Calculated maximum shift of a host atom and outward shift of the neighbours of point defects in crystals that contain platinum

Listed below are 10 point defects in crystals that contain platinum together with their maximum shift of a host atom and outward shift of the neighbours. These values were obtained from calculations with r2SCAN performed in VASP.

```
crystal	crystal structure	defect	max. shift of a host atom (Å)	mean outward shift of neighbours (Å)
PtSn2	fluorite	Sn-on-Pt antisite, cell of 24 atoms	0.14	0.14
SrPtAs	P6_3/mmc	Pt vacancy, cell of 23 atoms	0.07	0.07
Pt2SnSe3S3	–	Se vacancy (site 3 of 3), sheet, cell of 26 atoms	0.21	0.05
TiPtSn	half-Heusler	Ti-on-Pt antisite, cell of 24 atoms	0.06	0.03
Al3Pt2	P-3m1	Pt-on-Al antisite (11-fold site), cell of 45 atoms	0.24	0.00
PdPtGe	P-62m	Pd vacancy, cell of 26 atoms	0.13	-0.01
ZnPt3O6	Cmmm	Pt vacancy (4-fold site), cell of 29 atoms	0.43	-0.02
CuPt2W	P4/mmm	Cu-on-Pt antisite, cell of 32 atoms	0.07	-0.04
LiIn2Pt	Heusler	Li vacancy, cell of 31 atoms	0.09	-0.09
Cs2PtC2	P-3m1	C vacancy, cell of 29 atoms	0.23	-0.21
```

Among these crystals, the Ti-on-Pt antisite in TiPtSn had the smallest maximum shift of a host atom (0.06 Å) and the Pt vacancy in ZnPt3O6 the largest (0.43 Å). The maximum shift of a host atom did not follow the outward shift of the neighbours in any recognizable way among these crystals.